Comparing lattice parameter a and minimum optical phonon frequency across crystals of space group Cmm2

For 10 crystals of space group Cmm2, we compute the lattice parameter a and minimum optical phonon frequency with rigid-ion Morse, using LAMMPS 22 Jul 2025, and collect the results in the table below.

| crystal | a (Å) | min. optical phonon at Γ (cm⁻¹) |
|---|---|---|
| ZrSi2GeO8 | 6.132 | −130 |
| Si2GeSnO8 | 6.154 | −48 |
| ZrSiGe2O8 | 6.197 | 75 |
| SiGe2SnO8 | 6.207 | 133 |
| Zr2SiGeO8 | 6.509 | 159 |
| Zr2SiSnO8 | 6.636 | 165 |
| TiGe2SnO8 | 6.371 | 180 |
| Zr2TiSiO8 | 6.562 | 180 |
| TiSiSn2O8 | 6.495 | 180 |
| SiGeSn2O8 | 6.433 | 181 |

As a rule, the table shows a larger lattice parameter a for crystals whose minimum optical phonon frequency is higher. The trend breaks for SiGeSn2O8 and Zr2SiSnO8. Although the minimum optical phonon frequency of SiGeSn2O8 is higher (181 cm⁻¹, compared with 165 cm⁻¹ for Zr2SiSnO8), the lattice parameter a of SiGeSn2O8 is smaller (6.433 Å, compared with 6.636 Å). We find a further exception in TiGe2SnO8 and Zr2SiGeO8. Although TiGe2SnO8 has the higher minimum optical phonon frequency (180 cm⁻¹ for TiGe2SnO8, 159 cm⁻¹ for Zr2SiGeO8), its lattice parameter a of 6.371 Å is smaller than the 6.509 Å of Zr2SiGeO8.

The table reports imaginary frequencies with a minus sign. Such a frequency tells us that this form of the structure is not stable.